**Shear modulus, mean nearest-neighbour distance and elastic constant C44 across crystals that contain boron, calculated values**

For 17 crystals that contain boron I calculated the shear modulus, mean nearest-neighbour distance and elastic constant C44 with PET-OMat-S in UPET. The results are in the table that follows. The column with the mean atomic mass comes from the formula alone.

```
crystal,structure,shear modulus (GPa),mean atomic mass (u),mean nearest-neighbour distance (Å),C44 (GPa)
ScGaB2N4,P-42m,48.6,24,1.745,13.6
Al2GaTlBAs5,R3m,31.1,71,2.400,27.6
InBSbN,R3m,43.3,65,1.901,28.8
LiMg4B3N6,Im-3m,50.8,16,1.674,37.8
YPd4B,P6/mmm,51.5,88,2.429,39.4
EuB6,Pm-3m,86.9,31,1.868,46.3
Al3Ga4BAs4N4,P3m1,52.0,45,1.972,49.1
Al3B2P5,R3m,59.5,26,2.141,52.5
GaBAsN,R3m,92.8,42,1.809,64.8
InB2AsP2,I-4m2,64.8,46,2.128,75.6
Ti6Sn2B,P-62m,67.1,59,2.556,82.6
Mg2CrB6,P6/mmm,136.9,18,1.970,91.2
BaB6,Pm-3m,126.0,29,1.952,99.6
GaB3P4,P-43m,97.4,28,2.059,113.4
InBN2,I-42d,116.8,38,1.764,160.8
TaVB2,R-3m,145.1,63,2.198,188.0
ZrTi3B8,P6/mmm,232.9,27,1.968,241.1
```

Sorting the table by shear modulus puts most crystals in a similar order by elastic constant C44, so a higher shear modulus usually means a higher elastic constant C44. An example against the trend: EuB6 has a higher shear modulus than Al3B2P5, 86.9 GPa compared with 59.5 GPa, and still a lower elastic constant C44, 46.3 GPa compared with 52.5 GPa.